**Point defects in crystals that contain lithium: change in volume per atom and distance to the site's neighbours**

The table below lists the change in volume per atom and distance to the site's neighbours of 17 point defects in crystals that contain lithium, calculated with PBEsol in GPAW 26.7.0.

```
crystal      crystal structure                                            defect  change in volume (%)  mean distance to neighbours (Å)
LiAg3I4                  P-43m                        Cd-doped, cell of 32 atoms                  1.96                           3.0030
Li2RuSb2                  Cmcm                                          12.5% Sn                 -0.53                           2.9941
Li11Mg                   P-6m2                        Zn-doped, cell of 48 atoms                 -1.99                           2.9796
LiCd                     Fd-3m                                          3.12% Hg                 -0.30                           2.8492
LiAl                      R-3m     25% Mg, +2% biaxial strain in the (111) plane                  2.64                           2.8317
Li2Mg3As2Se             P4/mmm                        Bi-doped, cell of 32 atoms                  2.80                           2.8042
LiCdSn                P6_3/mmc                                            25% Zn                 -3.85                           2.7239
LiGaSe2                  P-4m2                        Na-doped, cell of 32 atoms                  2.18                           2.7069
Li3P                  P6_3/mmc  5.56% Ge, +2% biaxial strain in the (0001) plane                  0.47                           2.7048
LiAsSe2                   C2/m                        Sn-doped, cell of 32 atoms                  1.21                           2.7046
RbLiS                   P4/nmm                        Cl-doped, cell of 24 atoms                 43.55                           2.6488
SrLi4Se2Br2             P4/mmm                        Te-doped, cell of 36 atoms                  2.17                           2.6371
LiTlNi2               P6_3/mmc                        Cd-doped, cell of 24 atoms                  2.33                           2.5507
LiFeP                   P4/nmm                                            25% Cr                  1.04                           2.2566
LiC                       Immm                        Al-doped, cell of 32 atoms                  2.52                           1.8626
Li2PtH4                 I4/mmm                        Cu-doped, cell of 28 atoms                 -2.78                           1.5591
LiAlH4                   P-43m                        Co-doped, cell of 48 atoms                 -1.56                           1.5412
```

Whatever the distance to the site's neighbours, the change in volume per atom varies without any evident dependence on it in this set. No crystal here exceeds Cd-doped LiAg3I4 in distance to the site's neighbours, and none falls below Co-doped LiAlH4, whose value of 1.5412 Å compares with 3.0030 Å for Cd-doped LiAg3I4. With a distance to the site's neighbours of 2.6488 Å for Cl-doped RbLiS and 2.6371 Å for Te-doped SrLi4Se2Br2, the two are close in this respect, whereas the change in volume per atom is 43.55 % for Cl-doped RbLiS and 2.17 % for Te-doped SrLi4Se2Br2.